# Calculated density and formation energy for crystals of space group Cm

We use the unnamed code to calculate, with PBEsol, the density and formation energy of 19 crystals of space group Cm. The table collects the results.

```
crystal         density (g/cm³)  formation energy (eV/atom)
VW2Si4Ge2                 9.156                       -0.34
Ta3NbO8                   8.209                       -2.60
Mg2Zn4Te3S3               4.414                       -0.71
In3Sn                     6.677                        0.08
Ga5AsP4                   4.415                       -0.39
Ge11Sn3                   5.429                        0.03
Ga2In2Sb2AsP              5.399                       -0.10
AlGaIn2Sb4                5.344                       -0.09
Zr3HfPb8                 11.872                       -0.08
AlGa3In2Sb5As             5.389                       -0.10
Si4GeSn3                  4.436                        0.10
InAu                     12.496                       -0.08
Zr4Hf2C3N3                9.132                       -1.49
Al2GaCd3Sb3Te3            5.343                       -0.23
SiGe8Sn                   5.130                        0.03
Co7PtSiGe7                9.158                       -0.35
Al2In3SbN4                5.955                       -0.19
AlGaIn3Sb5                5.416                       -0.09
ZnGaAuSe3                 6.683                       -0.40
```

The formation energy does not follow the density in any clear way across these crystals. The mean density comes to 5.427 g/cm³ for the 7 crystals that contain gallium, against 7.672 g/cm³ for the rest.